This page collects calculated values of net spin moment per atom and mean nearest-neighbour distance for 9 crystals of three elements. All calculations were carried out in the unnamed plane-wave code with LDA.

```
crystal            net moment per atom (μB)  mean nearest-neighbour distance (Å)
Fe3CoB2 (Fmm2)                          0.9                               2.0842
CrPdO2 (C2/m)                           0.0                               1.9426
MnFe5Se6 (P-3m1)                        0.2                               2.3816
MnAlCo2 (Heusler)                       1.0                               2.4094
Ni7CuC2 (P4/mmm)                        0.2                               1.9729
MnNiS2 (Fd-3m)                          0.7                               2.3442
V3Fe3Co2 (P-4m2)                        0.9                               2.3981
MnCoGe (P6_3/mmc)                       0.9                               2.3544
MnMoN2 (P6_3/mmc)                       0.5                               2.0519
```

The net spin moment per atom is largest for MnAlCo2 and smallest for CrPdO2, with values of 1.0 μB and 0.0 μB respectively. A larger net spin moment per atom usually goes with a larger mean nearest-neighbour distance in this table. The trend does not hold for Fe3CoB2 and MnFe5Se6. Although the net spin moment per atom of Fe3CoB2 is larger (0.9 μB compared with 0.2 μB), its mean nearest-neighbour distance of 2.0842 Å is smaller than the 2.3816 Å of MnFe5Se6. Of the crystals in the table, 4 contain cobalt. Their mean net spin moment per atom is 0.9 μB, while that of the rest is 0.3 μB.